**Calculated minimum direct gaps for crystals that contain zinc**

The table below lists the minimum direct gaps of 9 crystals that contain zinc, calculated with HSE06@PBE in GPAW. Structure relaxation had been done in advance, with PBE. Unlike the other columns, the mean atomic mass followed directly from the formula.

| crystal | structure | minimum direct gap (eV) | mean atomic mass (u) |
|---|---|---|---|
| ZnSe2 | Pa-3 | 1.879 | 74.4 |
| Ta2Zn2O7 | Fd-3m | 3.468 | 55.0 |
| Mg2ZnGeO4 | P4mm | 2.772 | 31.3 |
| ZnPbSe2 | P3m1 | 1.829 | 107.6 |
| MgZnO2 | Ama2 | 3.550 | 30.4 |
| Zn3TeSe2 | Imm2 | 1.813 | 80.3 |
| ZnAl2P2I2 | C2 | 2.313 | 62.2 |
| Zn5CdSe3S3 | P3m1 | 2.106 | 64.4 |
| MgZnIn4O8 | F-43m | 2.976 | 48.4 |

Of the crystals in the table, MgZnO2 had the largest minimum direct gap (3.550 eV) and Zn3TeSe2 the smallest minimum direct gap (1.813 eV). The mean atomic mass and the minimum direct gap mostly moved in opposite directions: where the mean atomic mass was higher, the minimum direct gap was usually smaller. Comparing Ta2Zn2O7 with Mg2ZnGeO4 gave an exception. Ta2Zn2O7 had a higher mean atomic mass, 55.0 u against 31.3 u, and still a minimum direct gap that was larger, 3.468 eV against 2.772 eV.